Using UPET at the PET-OMAD-S level, we calculated the mean nearest-neighbour distance and density of 15 crystals that contain tin. The values are listed below. Note the mean atomic mass column: it comes straight from the formula rather than from the calculations.

\begin{tabular}{lrrrr}
\hline
crystal & structure & mean atomic mass (u) & mean nearest-neighbour distance (Å) & density (g/cm³) \\
\hline
Si8SnC3 & Cm & 32 & 1.94 & 3.40 \\
SiGeSnN4 & Pm & 39 & 1.82 & 5.02 \\
Si4GeSnPbC5 & Cm & 48 & 2.00 & 5.74 \\
Si3Sn & Fmm2 & 51 & 2.42 & 3.44 \\
SnF2 & rutile & 52 & 2.37 & 4.58 \\
Cd2SnO4 & Pbam & 58 & 2.13 & 7.62 \\
Hf2SnO6 & Immm & 64 & 2.18 & 9.84 \\
La2SnS2N2 & P-6m2 & 70 & 2.48 & 5.76 \\
ZrSnPb2O6 & R3m & 72 & 2.12 & 8.48 \\
SiSn & Iba2 & 73 & 2.49 & 5.04 \\
ZnSnAs2 & P-4m2 & 83 & 2.49 & 5.54 \\
YNb6Sn6 & P6/mmm & 105 & 2.91 & 8.34 \\
Ge2SnTe3 & Cm & 108 & 2.87 & 6.44 \\
SnTe2 & Pa-3 & 125 & 2.92 & 5.94 \\
CuAu2Sn & P4mm & 144 & 2.68 & 13.90 \\
\hline
\end{tabular}

Of the crystals in the table, SnTe2 has the largest mean nearest-neighbour distance (2.92 Å) and SiGeSnN4 the smallest mean nearest-neighbour distance (1.82 Å). There is a general tendency for the mean atomic mass to rise with the mean nearest-neighbour distance: a larger mean nearest-neighbour distance mostly goes with a higher mean atomic mass. Si3Sn and ZrSnPb2O6 go against this tendency. The mean nearest-neighbour distance is larger for Si3Sn (2.42 Å) than for ZrSnPb2O6 (2.12 Å), whereas the mean atomic mass of Si3Sn, 51 u, is lower than that of ZrSnPb2O6, 72 u. YNb6Sn6 likewise does not follow the trend when set against CuAu2Sn. Its mean nearest-neighbour distance is larger (2.91 Å versus 2.68 Å), whereas its mean atomic mass is lower (105 u versus 144 u).